**Calculated product of resistivity and mean free path, electron mean free path at 300 K and elastic constant C44 of crystals that contain indium**

For each of 6 crystals that contain indium, the table gives the product of resistivity and mean free path, electron mean free path at 300 K and elastic constant C44, computed with r2SCAN using the unnamed code.

| crystal | structure | resistivity × mean free path (×10⁻¹⁶ Ω m²) | electron mean free path at 300 K (nm) | C44 (GPa) |
|---|---|---|---|---|
| Sc3InN | Pm-3m | 20.032 | 9.8 | 92 |
| InCu2Sb | P-6m2 | 11.845 | 15.8 | 48 |
| YInCu2 | Heusler | 14.472 | 9.1 | 47 |
| InAuPdSn | P3m1 | 9.539 | 7.8 | 44 |
| YIn3 | Cu3Au type | 10.984 | 9.4 | 29 |
| InAg2Au | P-6m2 | 11.470 | 14.9 | 28 |

As a loose trend, the elastic constant C44 is higher in those crystals whose product of resistivity and mean free path is larger. One pair that breaks the pattern is InAg2Au and InAuPdSn. Although InAg2Au has a larger product of resistivity and mean free path (11.470 ×10⁻¹⁶ Ω m², compared with 9.539 ×10⁻¹⁶ Ω m² for InAuPdSn), its elastic constant C44 is lower (28 GPa, compared with 44 GPa). For elastic constant C44, Sc3InN sits at the upper end of the table with 92 GPa and InAg2Au at the lower end with 28 GPa.